**Maximum atomic spin moment and mean nearest-neighbour distance for a set of crystals of four elements**

The table below lists the maximum atomic spin moment and mean nearest-neighbour distance of 10 crystals of four elements, calculated with BLYP in SIESTA. No calculation was needed for the mean atomic mass, which is given by the formula.

```
crystal    structure  mean atomic mass (u)  max. spin moment of an atom (μB)  mean nearest-neighbour distance (Å)
K2NaCrF6       Fm-3m                  26.7                             2.741                                 2.18
AlInCu2F8       Immm                  35.1                             0.083                                 1.98
Mn2FeSnO6         R3                  38.0                             4.409                                 2.02
Mn2NiSnO6         R3                  38.3                             4.176                                 2.01
Mn2CoSnO6         R3                  38.4                             4.074                                 2.02
Mn2CdSnO6         R3                  43.7                             4.009                                 2.05
Cs2NaCrF6      Fm-3m                  45.5                             2.748                                 2.25
Cs2NaFeF6      Fm-3m                  45.9                             4.124                                 2.28
ZnIn4CuO8      F-43m                  51.2                             0.552                                 2.14
FeCoNiPt        Pmmm                  92.1                             2.929                                 2.61
```

As a rule, the mean atomic mass tends to be higher where the mean nearest-neighbour distance is larger. An example that does not fit is K2NaCrF6, whose mean nearest-neighbour distance (2.18 Å) is larger than that of Mn2CoSnO6 (2.02 Å), although its mean atomic mass (26.7 u) is lower than that of Mn2CoSnO6 (38.4 u). Comparing Cs2NaCrF6 with ZnIn4CuO8 gives another case of this kind. The mean nearest-neighbour distance is larger for Cs2NaCrF6, 2.25 Å against 2.14 Å for ZnIn4CuO8, but the mean atomic mass of Cs2NaCrF6, at 45.5 u, is lower than the 51.2 u found for ZnIn4CuO8. The largest mean nearest-neighbour distance belongs to FeCoNiPt, at 2.61 Å. The smallest belongs to AlInCu2F8, at 1.98 Å.